Calculated minimum direct gaps are given for 6 crystals of space group P-3m1. The calculations were done with HSE06@PBE in GPAW. Before these calculations, the structures had been relaxed with PBE+D3(BJ). No calculation gives the mean atomic mass. It is read from the formula.

| crystal | mean atomic mass (u) | minimum direct gap (eV) |
|---|---|---|
| Al2Se3 | 58.18 | 1.90 |
| ZrSnSe4 | 87.64 | 1.66 |
| ZrSnO4 | 45.66 | 3.73 |
| Ga2SeS | 62.62 | 2.01 |
| ZrSnS4 | 56.36 | 2.52 |
| Al2S3 | 30.03 | 2.78 |

The minimum direct gap ranges from 1.66 eV for ZrSnSe4 to 3.73 eV for ZrSnO4. A tendency is seen between mean atomic mass and minimum direct gap. Where the mean atomic mass is higher, the minimum direct gap is mostly smaller.

Against this tendency, the minimum direct gap of ZrSnO4 (3.73 eV) is larger than that of Al2S3 (2.78 eV), although ZrSnO4 has a higher mean atomic mass (45.66 u against 30.03 u). A steady fall in minimum direct gap is seen down the group: ZrSnO4 3.73 eV, ZrSnS4 2.52 eV, ZrSnSe4 1.66 eV. Only one element is changed.